### Table of mean nearest-neighbour distance and surface energy for films with (111) faces

The following table holds calculated mean nearest-neighbour distance and surface energy for 16 films with (111) faces. We run all calculations with PET-MAD-S 1.6 in UPET.

| crystal | crystal structure | film | mean nearest-neighbour distance (Å) | surface energy (J/m²) |
|---|---|---|---|---|
| Cu3Pt(111) | Cu3Au type | 8.5 Å | 2.573 | 1.7 |
| CoSi2(111) | fluorite | 9.2 Å | 2.283 | 1.5 |
| Ag(111) | fcc | 14.4 Å | 2.903 | 0.9 |
| InAg3(111) | Cu3Au type | 4.9 Å | 2.961 | 0.7 |
| Pd3Sn(111) | Cu3Au type | 11.7 Å | 2.794 | 1.3 |
| W(111) | bcc | 10.9 Å | 2.626 | 4.0 |
| LaBi3(111) | Cu3Au type | 5.8 Å | 3.279 | 0.4 |
| Fe(111) | fcc | 7.9 Å | 2.307 | 2.9 |
| InPd3(111) | Cu3Au type | 4.5 Å | 2.768 | 1.3 |
| Cu(111) | fcc | 8.3 Å | 2.504 | 1.6 |
| Au(111) | fcc | 11.8 Å | 2.926 | 0.8 |
| Ru(111) | fcc | 11.0 Å | 2.606 | 2.3 |
| Al(111) | fcc | 9.3 Å | 2.824 | 1.0 |
| AgPt3(111) | Cu3Au type | 4.5 Å | 2.718 | 1.5 |
| Pt3Rh(111) | Cu3Au type | 6.7 Å | 2.726 | 1.8 |
| Al3Ag(111) | Cu3Au type | 9.4 Å | 2.822 | 0.8 |

Most crystals that have a larger mean nearest-neighbour distance show a lower surface energy. The tendency does not hold for W(111) and CoSi2(111). With 2.626 Å against 2.283 Å, W(111) has the larger mean nearest-neighbour distance, yet its surface energy (4.0 J/m²) is higher than that of CoSi2(111) (1.5 J/m²). For surface energy, the values run between 0.4 J/m² for LaBi3(111) and 4.0 J/m² for W(111).